**Crystals that contain indium: volume per atom and band gap**

Below are 7 crystals that contain indium with their volume per atom and band gap. We computed them with PW91, using Quantum ESPRESSO. Band gaps from PW91 are usually smaller than measured ones.

```
crystal           volume per atom (Å³)  band gap (eV)
AlInAsP (Pmm2)                  24.799           0.88
GaInP2 (P3m1)                   23.586           0.45
TiIn (P4/mmm)                   19.194           0.00
InRu (CsCl type)                16.841           0.00
InN (rock salt)                 12.960           0.00
Sc2GaInN4 (Pmm2)                11.465           1.60
GaInN2 (R-3m)                   11.330           0.39
```

The 3 crystals that contain gallium have a mean band gap of 0.81 eV. For the others, the mean is 0.22 eV. Knowing the band gap of a crystal here does not tell much about its volume per atom.